## Computed ionisation energy, minimum direct gap and electron affinity for films with (0001) faces

In the following table, 18 films with (0001) faces are compared by their ionisation energy, minimum direct gap and electron affinity, as calculated with r2SCAN in VASP.

| crystal | crystal structure | film | ionisation energy (eV) | minimum direct gap (eV) | electron affinity (eV) |
|---|---|---|---|---|---|
| BeF2(0001) | P3_121 | 5.3 Å | 10.072 | 8.3 | 1.845 |
| Ge(0001) | P6_3/mmc | 13.4 Å, H-capped | 4.420 | 0.5 | 3.876 |
| MgSiO3(0001) | R-3 | 18.3 Å | 5.199 | 4.7 | 0.609 |
| SiSn(0001) | P-6m2 | 7.0 Å, H-capped | 4.640 | 0.7 | 3.900 |
| Ga2O3(0001) | R-3c | 9.0 Å | 7.024 | 3.5 | 3.529 |
| C(0001) | P6_3/mmc | 4.1 Å, H-capped | 4.113 | 3.4 | 0.676 |
| Sn(0001) | P6_3/mmc | 7.5 Å, H-capped | 4.805 | 0.5 | 4.266 |
| In2O3(0001) | R-3c | 12.3 Å | 6.404 | 1.8 | 4.599 |
| MgTiO3(0001) | R-3 | 4.6 Å | 5.190 | 4.0 | 1.224 |
| SnO2(0001) | P3_221 | 6.3 Å | 8.032 | 2.0 | 6.183 |
| GaAs(0001) | R-3m | 6.7 Å | 4.741 | 1.6 | 3.666 |
| SiGe(0001) | P-6m2 | 12.9 Å, H-capped | 4.486 | 1.1 | 3.551 |
| GeO2(0001) | P3_221 | 5.7 Å | 8.452 | 2.7 | 5.797 |
| ScInO3(0001) | R-3 | 9.6 Å | 6.536 | 3.5 | 3.067 |
| Sc2O3(0001) | P-3m1 | 5.6 Å | 7.408 | 4.5 | 2.952 |
| Si2Ge2Cl(0001) | – | 13 Å, H-capped, Cl at the surface | 6.110 | 0.9 | 5.383 |
| Si2Ge2H(0001) | – | 13 Å, H-capped, H at the surface | 4.492 | 1.1 | 3.560 |
| Si2Ge2F(0001) | – | 13 Å, H-capped, F at the surface | 7.458 | 0.9 | 6.706 |

Averaged over the 6 crystals that contain germanium, the minimum direct gap is 1.2 eV. The remaining crystals give a mean of 3.2 eV. In most cases, a crystal with a larger minimum direct gap than another has the smaller electron affinity of the two. Compared with Ge(0001), SnO2(0001) has a larger minimum direct gap (2.0 eV versus 0.5 eV) but a larger electron affinity (6.183 eV versus 3.876 eV), contrary to the general pattern.